# Calculated net spin moments per atom of crystals of space group Cmmm that contain sulfur

I run PBE calculations in GPAW 26.7.0 for 6 crystals of space group Cmmm that contain sulfur, and the table shows the resulting net spin moments per atom. For the structures, I rely on relaxations done with PBEsol before the present calculations. No calculation goes into the mean atomic mass. The formula fixes it.

```
crystal,net moment per atom (μB),mean atomic mass (u)
Mn2SnS4,0.0,51.0
TaVS4,0.1,60.0
VSnS4,0.2,49.6
CoPb3S4,0.4,101.1
TaCrS4,0.4,60.2
FePb3S4,0.5,100.7
```

Mn2SnS4 has the smallest net spin moment per atom, 0.0 μB, and FePb3S4 the largest, 0.5 μB. I see a tendency for the net spin moment per atom to be larger in crystals whose mean atomic mass is higher.

Mn2SnS4 and VSnS4 go against this: Mn2SnS4 has the higher mean atomic mass (51.0 u against 49.6 u), yet its net spin moment per atom is smaller, 0.0 μB against 0.2 μB. Nearly the same mean atomic mass, 60.0 u for TaVS4 and 60.2 u for TaCrS4, comes here with clearly different values of net spin moment per atom: 0.1 μB and 0.4 μB.